The table lists the Fermi velocity, product of resistivity and mean free path and mean nearest-neighbour distance of 14 crystals that contain niobium. All values were calculated with PBE in GPAW 26.7.0.

| crystal | structure | mean Fermi velocity (×10⁵ m/s) | resistivity × mean free path (×10⁻¹⁶ Ω m²) | mean nearest-neighbour distance (Å) |
|---|---|---|---|---|
| TaNbGe2 | R-3m | 4.5 | 11.24 | 2.629 |
| NbPd3 | I4/mmm | 4.4 | 13.34 | 2.779 |
| NbAlC2 | R-3m | 6.8 | 16.24 | 2.186 |
| HfNbC2 | P4/mmm | 7.0 | 9.98 | 2.278 |
| TaNbC2 | P4/mmm | 8.5 | 7.28 | 2.232 |
| NbAlC2 | P3m1 | 4.2 | 39.86 | 2.062 |
| HfNbC2 | R-3m | 6.3 | 10.70 | 2.268 |
| NbB2 | P6/mmm | 8.2 | 6.02 | 2.010 |
| NbC | rock salt | 8.0 | 7.16 | 2.239 |
| NbGa3 | I4/mmm | 3.3 | 47.44 | 2.707 |
| HfNbGe2 | R-3m | 3.9 | 15.23 | 2.656 |
| NbCu | NiAs type | 2.6 | 24.32 | 2.488 |
| TaNbC2 | P-3m1 | 4.2 | 11.18 | 2.275 |
| NbSiC2 | P3m1 | 2.9 | 10.60 | 1.969 |

A larger product of resistivity and mean free path usually goes with a lower Fermi velocity in this table. NbAlC2 (R-3m) goes against this. Its product of resistivity and mean free path is larger than that of NbSiC2 (16.24 ×10⁻¹⁶ Ω m² against 10.60 ×10⁻¹⁶ Ω m²). Yet its Fermi velocity is higher (6.8 ×10⁵ m/s against 2.9 ×10⁵ m/s). Top of the range in product of resistivity and mean free path: NbGa3, 47.44 ×10⁻¹⁶ Ω m². Bottom: NbB2, 6.02 ×10⁻¹⁶ Ω m².